Here are 21 crystals of four elements with their formation energy and Young's modulus. These values come from PBE calculations run in the unnamed plane-wave code.

```
crystal,structure,formation energy (eV/atom),Young's modulus (GPa)
Sr2ZrHfO6,P4/mmm,-3.2660,232.65
Ga7Sb3As3P,P1,-0.2538,84.68
La2SiGeO7,Cm,-2.8495,91.57
BaSrCd4Sb4,P2/m,-0.5368,44.70
Nb4PC2S,P-6m2,-0.8546,288.00
YSc4GaN6,C2,-1.4666,293.13
BaCaCd4Sb4,P2/m,-0.5055,45.53
Ca4SnPbO8,P2/m,-2.2968,144.96
Ca4Mg3Ge4Pb,P-43m,-0.4168,30.52
Hg2PbSe2S,P-3m1,-0.1835,44.09
Ti8Mn4BeOs3,Pm-3m,-0.4082,184.49
Al8Fe4Co3Ni,Pm-3m,-0.4796,296.61
Sn4Te2SeS,P2/m,-0.3409,69.15
FeNi4Ir2Ge,P4/mmm,-0.1156,241.77
Ca2ZrTiO6,P4/mmm,-3.0774,231.28
CrAlCdS4,Imma,-0.8502,89.22
Na2HgSI,P4/mmm,-0.8439,22.10
Cs2Rb3KBr6,Cmmm,-1.7899,16.84
YNbBe2Si2,P-3m1,-0.5603,241.15
SrCaHf2O6,Pmm2,-3.2581,148.49
CaAg2IN,P4/mmm,-0.2136,59.72
```

If you sort by Young's modulus, Al8Fe4Co3Ni comes out on top with 296.61 GPa and Cs2Rb3KBr6 at the bottom with 16.84 GPa. In this table I can't see any clear relation between formation energy and Young's modulus. With a formation energy of −0.8546 eV/atom for Nb4PC2S and −0.8502 eV/atom for CrAlCdS4, the two are close in that respect, yet the Young's modulus is quite different (288.00 GPa versus 89.22 GPa). The mean Young's modulus is 58.30 GPa for the 3 crystals that contain antimony and 151.43 GPa for all the others.